Maximum atomic spin moment and density of states near the Fermi level of crystals that contain titanium

The table below lists maximum atomic spin moment and density of states near the Fermi level for 12 crystals that contain titanium. All values were calculated with PBEsol in SIESTA. The structures were not relaxed with the method used here. That step was done with PBE.

```
crystal              max. spin moment of an atom (μB)  DOS within 0.2 eV of the Fermi level (states/eV per atom)
LaYTi2O6 (Pm)                                   0.792                                                        0.3
Ti2Cr2MoN5 (R3m)                                2.314                                                        0.4
KTiS2 (R-3m)                                    0.803                                                        0.5
TiVO4 (Cmmm)                                    0.924                                                        0.5
ZrTiNbO6 (P3m1)                                 0.497                                                        0.5
TiNbO4 (Cmmm)                                   0.176                                                        0.6
TiNbO4 (P-4m2)                                  0.470                                                        0.7
Ti3Al2Cu (P2/m)                                 0.001                                                        1.1
TiSi2 (fluorite)                                0.271                                                        1.1
TiTaCo6 (P4/mmm)                                1.015                                                        1.1
TiCo3 (I4/mmm)                                  1.190                                                        1.3
TiCo2 (cubic Laves)                             0.526                                                        1.4
```

Ti2Cr2MoN5 comes out with the largest maximum atomic spin moment, 2.314 μB. At the other end is Ti3Al2Cu, with 0.001 μB. In this set, the maximum atomic spin moment doesn't follow the density of states near the Fermi level in any clear direction.